Young's modulus and longitudinal speed of sound of crystals that contain lanthanum

Here we have 8 crystals that contain lanthanum, and for each of them the Young's modulus and longitudinal speed of sound as calculated with PBE. The calculations were run in VASP.

| crystal | structure | Young's modulus (GPa) | longitudinal speed of sound (km/s) |
|---|---|---|---|
| RbKLa2Te4 | C2/m | 35.0 | 3.036 |
| La3PbC | Pm-3m | 98.5 | 3.936 |
| Li3LaBiP | P3m1 | 72.6 | 4.004 |
| La2LuYO6 | P3m1 | 71.1 | 4.691 |
| LaOF | half-Heusler | 124.8 | 5.488 |
| LaAsO4 | I4_1/amd | 95.6 | 5.509 |
| LaSc3O6 | R3 | 174.9 | 7.068 |
| NaLaTi2O6 | P4/mmm | 236.2 | 7.812 |

The longitudinal speed of sound spans from 3.036 km/s for RbKLa2Te4 up to 7.812 km/s for NaLaTi2O6. There is a tendency here: where the Young's modulus is higher, the longitudinal speed of sound is mostly higher as well. La3PbC does not fit this tendency: its Young's modulus is higher than that of La2LuYO6 (98.5 GPa against 71.1 GPa), yet its longitudinal speed of sound is lower (3.936 km/s against 4.691 km/s).